### Calculated ionisation energy and electron affinity of films that contain germanium

The table below lists the ionisation energy and electron affinity of 17 films that contain germanium, all calculated with PBE in VASP 6.6.1.

| crystal | crystal structure | film | ionisation energy (eV) | electron affinity (eV) |
|---|---|---|---|---|
| GeSn3C2(11-20) | P3m1 | 3.8 Å | 4.7 | 4.14 |
| Si3Ge2(100) | C2/m | 11.4 Å, H-capped | 4.7 | 3.62 |
| Ge3Sn(11-20) | P3m1 | 4.2 Å, H-capped | 5.4 | 2.95 |
| Ba6SiGeI4(010) | Fdd2 | 10.7 Å | 2.6 | 2.23 |
| Ge2Sn3O10(001) | – | 8 Å, Ge at the surface | 7.4 | 6.87 |
| GeTe(11-20) | R3m | 8.5 Å | 4.7 | 4.07 |
| Ge3TeSeS(010) | Cm | 4.0 Å | 5.0 | 4.08 |
| HfGeN2O(010) | Cc | 12.5 Å | 4.6 | 2.82 |
| HgGeAsN(11-20) | P3m1 | 3.9 Å | 5.2 | 3.60 |
| Ti2Ge3O10(001) | – | 7 Å, Ti at the surface | 5.4 | 3.89 |
| LiGeBO4(100) | I-4 | 9.1 Å | 7.2 | 3.88 |
| GeSnO4(010) | Pmn2_1 | 9.3 Å | 8.1 | 6.59 |
| CaMgGe(110) | half-Heusler | 14.4 Å | 3.7 | 2.99 |
| Si2Ge3Sn(010) | Imm2 | 6.1 Å, H-capped | 4.3 | 3.47 |
| ZnGeP2(110) | I-42d | 7.8 Å | 5.3 | 4.61 |
| Ge2SiN4(010) | P2_1/m | 4.6 Å | 6.0 | 5.50 |
| SrCaGe(001) | Pnma | 13.8 Å | 2.5 | 2.40 |

Crystals with a higher ionisation energy tend to have a larger electron affinity as well, although the relation is not strict. Not every pair follows this rule. With 5.4 eV against 4.7 eV, Ge3Sn(11-20) has a higher ionisation energy than GeSn3C2(11-20), but its electron affinity is smaller: 2.95 eV compared with 4.14 eV. Another case that runs against the tendency involves LiGeBO4(100) and ZnGeP2(110). The ionisation energy is higher for LiGeBO4(100), at 7.2 eV, than for ZnGeP2(110), at 5.3 eV, whereas the electron affinity is smaller for LiGeBO4(100) (3.88 eV) than for ZnGeP2(110) (4.61 eV). The highest ionisation energy in the table belongs to GeSnO4(010) (8.1 eV), while SrCaGe(001) has the lowest (2.5 eV). The 5 crystals that contain oxygen have a mean ionisation energy of 6.5 eV, compared with 4.5 eV for the others.